This table gives calculated values of minimum optical phonon frequency and lattice parameter a for 6 crystals with the cubic perovskite structure. The calculations were done with PET-OMat-S in UPET.

```
crystal  min. optical phonon at Γ (cm⁻¹)  a (Å)
BaSnO3                            118.21   4.19
SrSnO3                             56.05   4.11
BaIrO3                             75.98   4.08
CaSnO3                           −137.46   4.07
BaTiO3                           −254.49   4.03
MgSnO3                           −251.06   4.03
```

Of the crystals in the table, BaSnO3 has the highest minimum optical phonon frequency, at 118.21 cm⁻¹, and BaTiO3 has the lowest, at −254.49 cm⁻¹. As a rule, crystals with a higher minimum optical phonon frequency also have a larger lattice parameter a, though there are exceptions. Compared with SrSnO3, BaIrO3 has the higher minimum optical phonon frequency (75.98 cm⁻¹ against 56.05 cm⁻¹), yet its lattice parameter a of 4.08 Å is smaller than the 4.11 Å of SrSnO3. Only one element differs along the series MgSnO3 −251.06 cm⁻¹, CaSnO3 −137.46 cm⁻¹, SrSnO3 56.05 cm⁻¹, BaSnO3 118.21 cm⁻¹, each time taking the next element down the same group, and each step brings a rise in the minimum optical phonon frequency. A word on reading the table: phonon frequencies listed as negative are really imaginary frequencies. Whenever one appears, the structure is not stable in this form.